# Crystals that contain cobalt compared by net spin moment per atom and density of states near the Fermi level

The following table collects calculated net spin moment per atom and density of states near the Fermi level for 11 crystals that contain cobalt. We obtain them with WC in Quantum ESPRESSO. Before these calculations, the crystal structures were relaxed with PBEsol.

```
crystal   structure  net moment per atom (μB)  DOS within 0.2 eV of the Fermi level (states/eV per atom)
Co2NiCu2       Immm                     0.706                                                        0.9
FeCoB2       Pmc2_1                     0.256                                                        0.6
CoCu           R-3m                     0.818                                                        1.0
CoPbSeO        Cmcm                     0.734                                                        0.5
Co3Si2        P-6m2                     0.283                                                        0.9
FeCo2Ni       P-6m2                     1.572                                                        1.1
CoCu5          R-3m                     0.269                                                        1.0
Ti2CoCu      P4/mmm                     0.090                                                        1.2
CoNiCu4        R-3m                     0.271                                                        1.2
Co3PdB2        Fmm2                     0.456                                                        1.1
CoNi3          C2/m                     0.902                                                        1.2
```

The smallest net spin moment per atom belongs to Ti2CoCu (0.090 μB), the largest net spin moment per atom to FeCo2Ni (1.572 μB). The data give no clear link between the density of states near the Fermi level and the net spin moment per atom. Crystals that contain nickel, 4 in this table, reach a mean net spin moment per atom of 0.863 μB, while the others average 0.415 μB.